## Surface energy, ionisation energy, electron affinity and band gap of films with (100) faces

The surface energy, ionisation energy, electron affinity and band gap of 17 films with (100) faces are given in the table. All of them were obtained from calculations with r2SCAN+D3(BJ)-ATM in the unnamed plane-wave code.

| crystal | crystal structure | film | surface energy (J/m²) | ionisation energy (eV) | electron affinity (eV) | band gap (eV) |
|---|---|---|---|---|---|---|
| HfO2(100) | P4_2/nmc | 19.7 Å | 1.6 | 5.9 | 1.6 | 4.3 |
| Sr2ZrTiO6(100) | I4/m | 8.3 Å | 1.4 | 6.3 | 2.9 | 3.4 |
| SrTiO3(100) | I4/mcm | 11.1 Å | 1.4 | 6.5 | 3.6 | 2.9 |
| Ba2ZrO4(100) | I4/mmm | 10.4 Å | 1.1 | 3.9 | 0.8 | 3.1 |
| AgSbS(100) | Pnma | 18.5 Å | 0.4 | 4.8 | 4.4 | 0.4 |
| Ag3AsS4(100) | Pmn2_1 | 7.7 Å | 0.4 | 6.0 | 4.1 | 1.9 |
| AlGa2As3(100) | Imm2 | 4.0 Å | 0.7 | 5.6 | 3.6 | 2.0 |
| BiVO4(100) | I4_1/amd | 3.7 Å | 0.5 | 7.7 | 4.0 | 3.7 |
| Al2O3(100) | C2/m | 17.4 Å | 1.0 | 7.1 | 1.9 | 5.3 |
| SrCl2(100) | Pnnm | 9.9 Å | 0.4 | 7.7 | 2.0 | 5.8 |
| SrAlGaSe4(100) | P4/nbm | 15.3 Å | 0.4 | 6.3 | 3.8 | 2.5 |
| Ag2S3(100) | Fdd2 | 12.0 Å | 0.6 | 5.6 | 4.4 | 1.2 |
| GaCuS2(100) | Pmn2_1 | 5.7 Å | 0.6 | 5.5 | 4.3 | 1.1 |
| SiGeO4(100) | Cmmm | 9.2 Å | 1.6 | 8.2 | 4.7 | 3.4 |
| SrHfO3(100) | Pnma | 11.6 Å | 1.6 | 6.1 | 1.8 | 4.2 |
| MgGeN2(100) | Pna2_1 | 5.5 Å | 1.9 | 5.1 | 3.2 | 1.9 |
| ZnHg2TeS2(100) | Imm2 | 8.6 Å | 0.3 | 5.7 | 4.3 | 1.5 |

As a rough guide, the crystals whose band gap is larger are mostly also the ones whose ionisation energy is higher. An example that does not fit is Ba2ZrO4(100), whose band gap of 3.1 eV is larger than the 1.5 eV of ZnHg2TeS2(100), while its ionisation energy, at 3.9 eV, is lower than the 5.7 eV of ZnHg2TeS2(100). Likewise, HfO2(100) has a larger band gap than SrTiO3(100) (4.3 eV and 2.9 eV), but the ionisation energy of HfO2(100) is lower than that of SrTiO3(100), with 5.9 eV against 6.5 eV. If you separate out the 5 crystals that contain sulfur, their mean band gap is 1.2 eV, compared with 3.5 eV for the rest.